**Computed values of elastic constant C44 and lattice parameter a for crystals of space group Fm-3m**

Listed below are 9 crystals of space group Fm-3m with their elastic constant C44 and lattice parameter a. The values were calculated in SIESTA at the vdW-DF-cx level.

| crystal | C44 (GPa) | a (Å) |
|---|---|---|
| LaSc3 | 47.1 | 7.4964 |
| Zn6Mo | 77.3 | 7.5573 |
| CaSiF6 | 8.9 | 7.9325 |
| BaCaNb2O6 | 68.0 | 8.0953 |
| BaSrNb2O6 | 77.8 | 8.1282 |
| BaNb2PbO6 | 52.4 | 8.1524 |
| Cd6Mo | 57.5 | 8.3808 |
| Rb2NaYF6 | 17.9 | 8.9342 |
| Cs2NaYF6 | 18.0 | 9.0898 |

In this set of crystals, the lattice parameter a gave no clear indication of the elastic constant C44. For LaSc3 the lattice parameter a was 7.4964 Å and the elastic constant C44 47.1 GPa. For Zn6Mo the lattice parameter a was almost the same, 7.5573 Å, while the elastic constant C44 was clearly different, 77.3 GPa.